**Table of lattice parameters a for crystals of space group Pmma that contain palladium**

This table gives the lattice parameters a for 6 crystals of space group Pmma that contain palladium. The values come from calculations with r2SCAN, done in VASP. The mean atomic mass follows directly from the formula. No calculation is needed for it.

<table>
<tr><th>crystal</th><th>a (Å)</th><th>mean atomic mass (u)</th></tr>
<tr><td>PdPt3SiGe</td><td>5.62</td><td>132</td></tr>
<tr><td>PdIr3SiGe</td><td>5.47</td><td>131</td></tr>
<tr><td>Ni3PdSiGe</td><td>4.95</td><td>64</td></tr>
<tr><td>Pd2SiGe</td><td>4.88</td><td>78</td></tr>
<tr><td>TiPd</td><td>4.57</td><td>77</td></tr>
<tr><td>Ti2CoPd</td><td>4.27</td><td>65</td></tr>
</table>

The lattice parameter a is largest for PdPt3SiGe, with 5.62 Å. It is smallest for Ti2CoPd, with 4.27 Å. As a tendency, the mean atomic mass is higher in crystals whose lattice parameter a is larger. This does not hold for every pair. Ni3PdSiGe and TiPd go against this tendency. The lattice parameter a of Ni3PdSiGe is larger, 4.95 Å against 4.57 Å. Yet its mean atomic mass is lower, 64 u against 77 u.